# Calculated maximum atomic spin moment and distance to the site's neighbours of point defects in crystals that contain strontium

The following maximum atomic spin moment and distance to the site's neighbours of 16 point defects in crystals that contain strontium come from calculations I ran in Quantum ESPRESSO with PBE.

| crystal | crystal structure | defect | max. spin moment of an atom (μB) | mean distance to neighbours (Å) |
|---|---|---|---|---|
| SrClF | P4/nmm | K-doped, cell of 24 atoms | 0.13 | 2.717 |
| SrZrO3 | Pnma | 25% Na | 0.13 | 2.820 |
| SrCu2O2 | I4_1/amd | 12.5% N | 0.26 | 1.809 |
| Cs2SrV4O12 | P4/mmm | 4.17% F | 0.26 | 1.963 |
| Sr4Se3S | R-3m | Bi-doped, cell of 32 atoms | 0.36 | 3.250 |
| Sr3Ti2SnO9 | P4/mmm | N-doped, cell of 30 atoms | 0.48 | 2.026 |
| SrTi2PbO6 | Pmm2 | 16.7% N | 0.55 | 1.975 |
| Sr3Ti2O7 | I4/mmm | 7.14% N | 0.55 | 2.030 |
| Sr2BrN | R-3m | C-doped, cell of 28 atoms | 0.58 | 2.730 |
| SrTiO3 | cubic perovskite | 25% V | 0.59 | 1.932 |
| BaSrZr2O6 | I-42m | 16.7% N | 0.63 | 2.190 |
| SrRuO3 | Imma | 16.7% Cl | 0.77 | 2.401 |
| SrFe4Sb12 | Im-3 | 25% Ru | 0.80 | 2.641 |
| Sr2CoReO6 | I4/m | 10% Y | 2.32 | 2.735 |
| SrFeO3 | cubic perovskite | 25% La | 2.76 | 2.691 |
| SrCu3Sn4O12 | Im-3 | Fe-doped, cell of 40 atoms | 3.50 | 2.031 |

Bi-doped Sr4Se3S has the largest distance to the site's neighbours in the table, at 3.250 Å, and SrCu2O2 with 12.5% N the smallest, at 1.809 Å. Sorting by maximum atomic spin moment does not bring the distance to the site's neighbours into any clear order. With maximum atomic spin moment values of 0.58 μB and 0.59 μB, C-doped Sr2BrN and SrTiO3 with 25% V are almost equal in this respect, yet their distance to the site's neighbours differs clearly: 2.730 Å against 1.932 Å.